# Calculated effective hole mass and bulk modulus of crystals that contain gallium

This table contains 7 crystals that contain gallium. Their effective hole mass and bulk modulus were not taken from experiment but calculated with LDA in the unnamed plane-wave code.

<table>
<tr><th>crystal</th><th>structure</th><th>hole mass (mₑ)</th><th>bulk modulus (GPa)</th></tr>
<tr><td>Ga2BP3</td><td>Cc</td><td>0.3</td><td>111.00</td></tr>
<tr><td>ScAlGa2O6</td><td>R3</td><td>2.0</td><td>227.96</td></tr>
<tr><td>Ga2AsP</td><td>P3m1</td><td>0.1</td><td>81.80</td></tr>
<tr><td>Sc6GaInN8</td><td>Immm</td><td>0.3</td><td>222.36</td></tr>
<tr><td>Ga2In3As2P3</td><td>Imm2</td><td>0.1</td><td>72.09</td></tr>
<tr><td>ScAlGa2Se6</td><td>R3</td><td>0.8</td><td>78.59</td></tr>
<tr><td>AlGa2InO6</td><td>R3</td><td>1.6</td><td>218.28</td></tr>
</table>

A tendency is seen for the bulk modulus to be higher where the effective hole mass is larger. Against this tendency, the bulk modulus of ScAlGa2Se6 (78.59 GPa) is lower than that of Ga2BP3 (111.00 GPa), even though the effective hole mass of ScAlGa2Se6 (0.8 mₑ) is larger than that of Ga2BP3 (0.3 mₑ). Among the listed crystals, the bulk modulus of ScAlGa2O6 is highest and that of Ga2In3As2P3 is lowest, with 227.96 GPa and 72.09 GPa respectively. When the table is divided into the 3 crystals that contain phosphorus and the rest, mean values of the bulk modulus of 88.30 GPa and 186.80 GPa are found.